# Films with (110) faces: band gap and electron affinity

Calculated values, HSE06 in Quantum ESPRESSO: band gap and electron affinity for 7 films with (110) faces, one row per crystal. Before these runs, the structures were relaxed with r2SCAN.

| crystal | crystal structure | film | band gap (eV) | electron affinity (eV) |
|---|---|---|---|---|
| Si(110) | Ia-3 | 7.0 Å, H-capped | 1.803 | 3.30 |
| NaHS(110) | P2_1/m | 8.7 Å | 4.245 | 1.49 |
| Ba2S3(110) | I4_1md | 6.2 Å | 2.702 | 1.85 |
| NbN(110) | I4_1md | 6.1 Å | 0.650 | 2.39 |
| BP(110) | zinc blende | 9.6 Å | 1.283 | 4.84 |
| LaVO4(110) | I4_1/amd | 5.3 Å | 4.840 | 3.33 |
| SrH2(110) | fluorite | 8.3 Å | 2.607 | 1.38 |

I find no clear relation between the band gap and the electron affinity in this table. I get the smallest electron affinity for SrH2(110) (1.38 eV) and the largest electron affinity for BP(110) (4.84 eV).